**Calculated degree of spin polarisation near the Fermi level and Fermi velocity of crystals of the CdI2 type**

I calculated the degree of spin polarisation near the Fermi level and Fermi velocity of 7 crystals of the CdI2 type with rVV10, running VASP 6.6.1, and set out the values in the table below.

| crystal | degree of spin polarisation (%) | mean Fermi velocity (×10⁵ m/s) |
|---|---|---|
| FeBr2 | 100 | 1.19 |
| FeI2 | 98 | 0.98 |
| CrS2 | 84 | 2.73 |
| CoI2 | 14 | 1.13 |
| TiCl2 | 14 | 2.82 |
| VSe2 | 7 | 2.82 |
| VS2 | 2 | 3.08 |

I find that degree of spin polarisation near the Fermi level and Fermi velocity tend to move in opposite directions: where the degree of spin polarisation near the Fermi level is higher, the Fermi velocity is usually lower. A counterexample: CrS2 (degree of spin polarisation near the Fermi level 84 %, Fermi velocity 2.73 ×10⁵ m/s) and CoI2 (degree of spin polarisation near the Fermi level 14 %, Fermi velocity 1.13 ×10⁵ m/s). The degree of spin polarisation near the Fermi level of CrS2 is higher, yet its Fermi velocity is higher. The degree of spin polarisation near the Fermi level ranges from 2 % for VS2 to 100 % for FeBr2.